# Minimum direct gaps of crystals of three elements

Table of minimum direct gaps, calculated with HSE12 in VASP 6.6.1, covering 10 crystals of three elements. Structures were relaxed beforehand with r2SCAN. Mean atomic masses were taken from the formulae and are not outputs of the runs.

```
crystal     structure  mean atomic mass (u)  minimum direct gap (eV)
ZrHf3O8          P2/m                    63                     5.92
LuTa3O9          Pnma                    66                     4.67
BaMgC4           Cmmm                    35                     3.78
KIrS2           P-3m1                    74                     2.94
NaIrS2          P-3m1                    70                     2.81
Si7SnC8         F-43m                    26                     2.50
ZrHf3S8          P2/m                    74                     1.60
MgBi2O6      P4_2/mnm                    60                     1.42
HfRuTe   half-Heusler                   136                     1.00
MgBi2O6       P-42_1m                    60                     0.25
```

No clear trend links the mean atomic mass to the minimum direct gap here. ZrHf3O8 has the largest minimum direct gap, at 5.92 eV. MgBi2O6 (P-42_1m) has the smallest, at 0.25 eV.